This entry gives degree of spin polarisation near the Fermi level, formation energy and maximum atomic spin moment for 7 crystals that contain manganese. The values come from PBEsol calculations in Quantum ESPRESSO. The mean atomic mass is not a calculated result. It follows from the formula.

```
crystal	degree of spin polarisation (%)	mean atomic mass (u)	formation energy (eV/atom)	max. spin moment of an atom (μB)
MnFe4Co3 (P4/mmm)	3	56.89	0.01	2.8
MnCr3Te4 (P2/m)	16	90.17	0.04	3.7
Mn6ZnInC2 (P4/mmm)	38	53.39	-0.05	1.6
MnNi5 (Cmmm)	28	58.07	-0.05	3.0
MnRu3 (R-3m)	16	89.54	0.46	3.1
MnFePd3Pt3 (Amm2)	0	126.91	-0.22	3.8
Mn3Fe5 (Im-3m)	53	55.50	0.09	2.1
```

Maximum atomic spin moment and degree of spin polarisation near the Fermi level tend to move in opposite directions. Where the maximum atomic spin moment is larger, the degree of spin polarisation near the Fermi level is mostly lower. MnCr3Te4 goes against this: its maximum atomic spin moment is larger than that of MnFe4Co3 (3.7 μB against 2.8 μB), yet its degree of spin polarisation near the Fermi level is higher (16 % against 3 %).